Minimum direct gap, electron affinity and surface energy for a set of films that contain iodine

We consider 18 films that contain iodine. Their minimum direct gap, electron affinity and surface energy, given in the table, are results of PBEsol calculations carried out in Quantum ESPRESSO 7.5.

```
crystal	crystal structure	film	minimum direct gap (eV)	electron affinity (eV)	surface energy (J/m²)
CsI(110)	CsCl type	19.1 Å	3.495	1.5	0.131
BaSrI2F2(010)	P2_1/m	6.8 Å	4.054	1.6	0.331
Rb2ICl(110)	P4/mmm	8.8 Å	3.662	1.6	0.139
Cs3RbI2Br2(10-10)	R-3m	7.4 Å	2.932	1.8	0.187
Sr2IN(11-20)	R-3m	4.0 Å	1.077	1.8	0.370
KNaI2(11-20)	R-3m	4.7 Å	3.679	2.0	0.162
Ca2IN(11-20)	R-3m	5.6 Å	0.739	2.6	0.736
CuI(10-10)	wurtzite	3.6 Å	1.799	2.8	0.154
CsPbI3(010)	Pnma	4.8 Å	3.143	2.9	0.128
Sn2IF3(110)	Cmcm	4.1 Å	2.930	2.9	0.136
Ag2IBr(11-20)	R3m	4.5 Å	2.041	3.5	0.111
ZnCdAsI(11-20)	R3m	6.6 Å	1.595	3.7	0.211
Cu2HgI4(101)	I-42m	5.4 Å	1.390	3.9	0.130
Hg2AsI(11-20)	R3m	6.8 Å	1.611	3.9	0.102
Cd2P3I(001)	C2/c	7.4 Å	0.361	4.5	0.687
Cu2IN(100)	C2	4.7 Å	0.460	5.0	0.467
Cs2SnI6(111)	Fm-3m	6.7 Å	0.569	5.1	0.060
NaIO4(001)	I4_1/a	5.9 Å	2.339	5.8	0.193
```

The largest electron affinity in the table belongs to NaIO4(001) (5.8 eV), the smallest to CsI(110) (1.5 eV). On the whole, crystals with a larger minimum direct gap have a smaller electron affinity. One exception is NaIO4(001). Its minimum direct gap of 2.339 eV exceeds the 0.739 eV of Ca2IN(11-20), while its electron affinity, at 5.8 eV, is larger than that of Ca2IN(11-20), at 2.6 eV.